### Calculated density, volume per atom and band gap of crystals of space group I4_1/amd

The table lists the density, volume per atom and band gap of 6 crystals of space group I4_1/amd. All values were calculated with rSCAN in VASP.

| crystal | density (g/cm³) | volume per atom (Å³) | band gap (eV) |
|---|---|---|---|
| ZrSiO4 | 4.65 | 10.91 | 5.2 |
| TiO2 | 3.86 | 11.44 | 2.5 |
| YPO4 | 4.29 | 11.87 | 6.6 |
| SnO2 | 6.17 | 13.53 | 2.3 |
| Si | 3.08 | 15.16 | 0.0 |
| Si2Ge | 3.40 | 20.94 | 0.6 |

Crystals with a larger volume per atom mostly have a smaller band gap. YPO4 and ZrSiO4 go against this tendency. The volume per atom of YPO4 is larger (11.87 Å³ against 10.91 Å³), yet its band gap is larger (6.6 eV against 5.2 eV).